Crystals that contain silicon and their calculated formation energy, mean nearest-neighbour distance and density

Listed below are the formation energy, mean nearest-neighbour distance and density of 6 crystals that contain silicon. The values were calculated with VASP at the PBEsol level. The mean atomic mass is not a calculated result but follows directly from the chemical formula.

| crystal | structure | formation energy (eV/atom) | mean nearest-neighbour distance (Å) | density (g/cm³) | mean atomic mass (u) |
|---|---|---|---|---|---|
| SiGeSn2O8 | P3m1 | -1.63 | 1.75 | 2.780 | 39 |
| Si5Ge5Sn2 | Pm | 0.08 | 2.42 | 4.383 | 62 |
| SiPbSb2 | R3m | 0.34 | 2.75 | 6.220 | 120 |
| Cs2SiP2 | Ibam | -0.52 | 2.75 | 3.682 | 71 |
| SiPb2N4 | Imma | 0.35 | 2.01 | 9.198 | 71 |
| VCr5Si2 | P-4m2 | -0.45 | 2.30 | 6.728 | 46 |

The formation energies range from -1.63 eV/atom for SiGeSn2O8 to 0.35 eV/atom for SiPb2N4. In most cases, the density is higher where the formation energy is higher. An exception is provided by Si5Ge5Sn2 and VCr5Si2: Si5Ge5Sn2 has the higher formation energy (0.08 eV/atom against -0.45 eV/atom), yet its density is lower (4.383 g/cm³ against 6.728 g/cm³).